## Table of Debye temperature, mean nearest-neighbour distance and elastic constant C33 for crystals that contain lead

Entries: 13 crystals that contain lead. For each, Debye temperature, mean nearest-neighbour distance and elastic constant C33 as calculated with SevenNet-l3i5 (SevenNet 0.13.0).

```
crystal             elastic Debye temperature (K)  mean nearest-neighbour distance (Å)  C33 (GPa)
SiSn2Pb (R3m)                              149.74                               2.7075       64.2
MgCdPb2N4 (I-4)                            273.39                               2.1622      128.7
Pb3SeS2 (I4/mmm)                           172.73                               2.9921      109.5
SnPbSO2 (P4/mmm)                           330.43                               2.3348      141.2
CdFeIrPb (P4mm)                            148.18                               2.7883      136.3
Zr3Hf3AlPb (R-3)                           184.43                               2.8476      119.1
Si7PbC8 (P3m1)                             711.89                               1.9181      378.2
GeSnPbC (P3m1)                             162.77                               2.4028       76.5
Zr2HfPb3O9 (P3m1)                          329.73                               2.1307      170.7
Sr2HfPbO6 (P4/mmm)                         424.85                               2.2557      257.9
SrAl2PbO6 (P4/mmm)                         438.73                               2.0677      234.3
Li2PbTeO6 (R3)                             448.79                               1.9935      180.1
LaAlPbO4 (I4mm)                            346.51                               2.1176      175.8
```

- Of all entries, Si7PbC8 has the highest Debye temperature and CdFeIrPb the lowest (711.89 K and 148.18 K).
- Where the Debye temperature is higher, the elastic constant C33 is mostly higher too.
- Exception: Pb3SeS2 has the higher Debye temperature (172.73 K vs 148.18 K for CdFeIrPb), but its elastic constant C33 is lower (109.5 GPa vs 136.3 GPa).